For 7 crystals of two elements, we calculated the volume per atom, formation energy, density and minimum direct gap with r2SCAN, using GPAW, and collect the results here.

```
crystal	volume per atom (Å³)	formation energy (eV/atom)	density (g/cm³)	minimum direct gap (eV)
RbBr (rock salt)	41.507	-2.094	3.308	4.891
Si5Ge3 (Pmm2)	21.130	0.013	3.520	0.805
RbI (CsCl type)	43.495	-1.836	4.054	4.390
SiGe2 (C2/c)	21.901	0.011	4.381	0.880
InS (I4/mcm)	25.419	-0.594	4.798	0.386
WSe3 (P4/ncc)	30.020	-0.174	5.818	0.703
HgP2 (P2_1/c)	23.440	0.002	6.200	0.417
```

In this set, the volume per atom is largest for RbI (43.495 Å³) and smallest for Si5Ge3 (21.130 Å³). Broadly, a higher formation energy goes with a smaller volume per atom in this set. Compare RbI and RbBr: RbI has the higher formation energy, −1.836 eV/atom against −2.094 eV/atom, yet its volume per atom of 43.495 Å³ is larger than the 41.507 Å³ found for RbBr.